### Table of change in volume per atom, maximum gap near the Fermi level and distance to the site's neighbours: point defects in crystals that contain tantalum

This table holds the change in volume per atom, maximum gap near the Fermi level and distance to the site's neighbours of 11 point defects in crystals that contain tantalum. All values were computed in the unnamed plane-wave code at the PBEsol level.

```
crystal    crystal structure                      defect  change in volume (%)  max. gap near the Fermi level (eV)  mean distance to neighbours (Å)
Ta2O5                   Cmmm                       5% Se                   1.4                               1.520                           2.6607
Ta3NbN4O4                 Cm  Ti-doped, cell of 48 atoms                  -0.5                               1.914                           2.0191
K2TaNbO6                  Pm  Zr-doped, cell of 40 atoms                   1.6                               2.042                           2.0791
CaTa4O11              P6_322   S-doped, cell of 32 atoms                   1.8                               2.475                           2.4378
YTaO4                   P2/c  Mo-doped, cell of 24 atoms                  -0.4                               2.489                           2.0039
LiTaO3                   R3c  Ag-doped, cell of 70 atoms                  -0.3                               2.627                           2.0081
TaInO4                  P2/c                     12.5% H                   2.1                               2.972                           2.0947
GdTaO4                  C2/c                     12.5% F                   2.6                               3.424                           2.1314
Li2TaNbO6                 R3  Zr-doped, cell of 40 atoms                   1.2                               3.456                           2.0806
Ba2LaTaO6                R-3  Zr-doped, cell of 40 atoms                   0.8                               3.633                           2.0854
Sr2TaAlO6              Fm-3m  Ga-doped, cell of 40 atoms                   1.1                               3.716                           1.9458
```

- In most cases a crystal whose change in volume per atom is larger than another's also has a distance to the site's neighbours that is larger.
- This does not hold for TaInO4 with 12.5% H against Ta2O5 with 5% Se. With 2.1 % its change in volume per atom is larger than the 1.4 % of Ta2O5 with 5% Se, but its distance to the site's neighbours is smaller: 2.0947 Å compared with 2.6607 Å.
- No crystal here has a change in volume per atom above that of GdTaO4 with 12.5% F, which is 2.6 %, and none has one below that of Ti-doped Ta3NbN4O4, which is -0.5 %.